Here are mean nearest-neighbour distance, shear modulus, Poisson's ratio and Debye temperature for 11 crystals of space group Imm2. All values come from PET-OMAD-S calculations run in UPET.

| crystal | mean nearest-neighbour distance (Å) | shear modulus (GPa) | Poisson's ratio | elastic Debye temperature (K) |
|---|---|---|---|---|
| GeSn2Pb2 | 2.785 | 14 | 0.3297 | 147.52 |
| BeCd4Te3Se2 | 2.626 | 17 | 0.3427 | 185.97 |
| ZrHf3 | 3.099 | 42 | 0.3067 | 223.92 |
| Zn3Hg2SeS4 | 2.385 | 24 | 0.3401 | 236.11 |
| Ga5SbAs4 | 2.469 | 36 | 0.2484 | 298.23 |
| MgAl2In2CdS8 | 2.459 | 27 | 0.3386 | 319.27 |
| Ga3As2P | 2.387 | 39 | 0.2616 | 333.27 |
| Ga3AsP2 | 2.367 | 42 | 0.2551 | 365.43 |
| Si4Ge4SnC | 2.299 | 45 | 0.2726 | 390.19 |
| Zr3Hf3N8 | 2.105 | 117 | 0.2663 | 526.77 |
| Ta2NbV2C5 | 2.121 | 150 | 0.2804 | 590.74 |

There is a general tendency for a higher Debye temperature to come with a smaller mean nearest-neighbour distance. Not every pair follows it. For MgAl2In2CdS8 the Debye temperature is 319.27 K and for Zn3Hg2SeS4 it is 236.11 K, but the mean nearest-neighbour distance of MgAl2In2CdS8 (2.459 Å) is larger than that of Zn3Hg2SeS4 (2.385 Å). Of all crystals in the table, ZrHf3 has the largest mean nearest-neighbour distance (3.099 Å) and Zr3Hf3N8 the smallest mean nearest-neighbour distance (2.105 Å).